**Formation energy, density and volume per atom calculated for crystals that contain titanium**

The 7 crystals that contain titanium in the table below were treated with MACE-MPA-0 in MACE 0.3.16, and their calculated formation energy, density and volume per atom are listed.

| crystal | structure | formation energy (eV/atom) | density (g/cm³) | volume per atom (Å³) |
|---|---|---|---|---|
| LuTi2BiO6 | P4/mmm | -2.64 | 8.037 | 11.9 |
| ZrTiN2 | R-3m | -1.71 | 6.365 | 10.9 |
| CaTi2PbO6 | Cmcm | -2.85 | 6.043 | 12.1 |
| Zr3TiO8 | Pmm2 | -3.36 | 5.399 | 11.5 |
| TiCrAlC | P-6m2 | -0.46 | 4.629 | 12.5 |
| ZrTiSe4 | Pmmn | -1.11 | 4.166 | 30.2 |
| K4TiO4 | P-1 | -2.21 | 2.525 | 19.6 |

At 30.2 Å³, the volume per atom of ZrTiSe4 is the largest in the set. The smallest value, 10.9 Å³, belongs to ZrTiN2. Broadly speaking, the density and the volume per atom move in opposite directions: where the former is higher, the latter is usually smaller. This tendency is not without exceptions. LuTi2BiO6 has a higher density than ZrTiN2 (8.037 g/cm³ against 6.365 g/cm³), yet its volume per atom is larger (11.9 Å³ against 10.9 Å³). Of LuTi2BiO6 and ZrTiN2, the former occupies more volume per atom yet is denser. The difference lies in the mean atomic mass, which is 57.6 u for LuTi2BiO6 and 41.8 u for ZrTiN2.

Calculations of this kind do not show whether all of these crystals can be made, and some of them exist only on paper.